The table lists the effective electron mass, ionisation energy and minimum direct gap of 7 sheets that contain tellurium, as calculated at the LDA level with SIESTA 5.4.2.

| crystal | form | electron mass (mₑ) | ionisation energy (eV) | minimum direct gap (eV) |
|---|---|---|---|---|
| WTe2 | 2 layers | 0.44 | 4.84 | 1.14 |
| MoTe4Br | 2 layers | 0.40 | 5.06 | 0.82 |
| GeSnBi4Te8 | single layer | 0.10 | 5.15 | 1.01 |
| Bi2Te3 | 2 layers | 0.08 | 5.17 | 0.59 |
| BaSb2Te4 | single layer | 0.11 | 5.49 | 1.24 |
| Sc2TeSe2 | single layer | 0.67 | 5.73 | 1.29 |
| BaBi2Te4 | single layer | 0.11 | 5.83 | 1.37 |

Crystals with a higher ionisation energy tend to have a larger minimum direct gap as well. A departure from this tendency is seen for Bi2Te3 and WTe2. Although the ionisation energy of Bi2Te3 (5.17 eV) is higher than that of WTe2 (4.84 eV), its minimum direct gap is smaller, at 0.59 eV against 1.14 eV.

For GeSnBi4Te8 and Bi2Te3, the ionisation energy is nearly identical (5.15 eV and 5.17 eV), but the minimum direct gap differs markedly (1.01 eV and 0.59 eV). The minimum direct gap ranges from 0.59 eV for Bi2Te3 to 1.37 eV for BaBi2Te4.